We calculated the formation energy, Debye temperature and volume per atom of 12 crystals that contain zirconium with MACE-MPA-0, using MACE, and list them in the table. The mean atomic mass listed here follows from the formula and is not an outcome of the calculations.

```
crystal        structure  formation energy (eV/atom)  mean atomic mass (u)  elastic Debye temperature (K)  volume per atom (Å³)
ZrHfTi4N6           C2/m                      -1.741                    45                          646.5                10.464
ZrHf5C6             C2/m                      -1.002                    88                          589.0                12.681
Zr3GeO8             C2/m                      -3.012                    40                          576.3                12.377
ZrFe6Si5Ge         P-6m2                      -0.443                    49                          561.2                12.549
ZrHfMoSi6             P2                      -0.437                    59                          523.7                15.322
ZrHfAl6             Cmcm                      -0.431                    54                          505.2                17.031
ZrHf2SnO8             P1                      -3.165                    58                          469.4                12.029
Zr2Ta3NbN3            Cm                      -1.010                    96                          390.4                14.347
Zr3CoPd2Ge3         Amm2                      -0.810                    85                          384.5                16.745
Sc3Zr2HfFeTe2         Pm                      -0.583                    90                          277.0                21.504
Zr2GaBiTe2         P-4m2                      -0.657                   119                          275.3                23.952
MgZrBi2             R-3m                      -0.157                   133                          173.9                27.509
```

The Debye temperature and the volume per atom largely run against each other: a higher Debye temperature usually comes with a smaller volume per atom. One exception is ZrHf5C6, which has a higher Debye temperature than ZrHf2SnO8 (589.0 K against 469.4 K) but a larger volume per atom (12.681 Å³ against 12.029 Å³). The Debye temperature ranges from 173.9 K for MgZrBi2 up to 646.5 K for ZrHfTi4N6.